## Elastic constant C12, density, shear modulus and elastic constant C11 of crystals that contain scandium: calculated values

Calculations with LDA in CP2K were made for 11 crystals that contain scandium, and the elastic constant C12, density, shear modulus and elastic constant C11 obtained from them are listed below.

| crystal | structure | C12 (GPa) | density (g/cm³) | shear modulus (GPa) | C11 (GPa) |
|---|---|---|---|---|---|
| ScAlN2 | P4/mmm | 68.4 | 4.287 | 187 | 512 |
| ScN | rock salt | 107.9 | 4.502 | 172 | 446 |
| YSc2InN4 | I4/mmm | 108.0 | 5.994 | 129 | 369 |
| ScInN2 | P4/mmm | 93.5 | 6.668 | 127 | 403 |
| ScAlIn2O6 | P-6m2 | 170.4 | 5.686 | 76 | 292 |
| ScNO4 | I4_1/amd | 36.5 | 3.740 | 74 | 245 |
| ScN | zinc blende | 143.7 | 3.535 | 46 | 190 |
| ScAsTe2Se | R3m | 27.8 | 5.974 | 34 | 104 |
| Sc2Ge2Se5 | P-3m1 | 28.8 | 5.244 | 26 | 110 |
| Sc2Se3 | P-3m1 | 27.1 | 4.694 | 12 | 108 |
| ScI3 | P-31m | 10.5 | 4.986 | 10 | 39 |

In this table, knowing the density of a crystal said little about its elastic constant C11. The density of YSc2InN4, 5.994 g/cm³, lay close to that of ScAsTe2Se, 5.974 g/cm³. Their elastic constant C11, on the other hand, was clearly different: 369 GPa against 104 GPa. The values of the density spanned the range between ScN (zinc blende), with 3.535 g/cm³, and ScInN2, with 6.668 g/cm³. Splitting the table into the 3 crystals that contain indium and the rest gave mean values of the density of 6.116 g/cm³ and 4.620 g/cm³, respectively.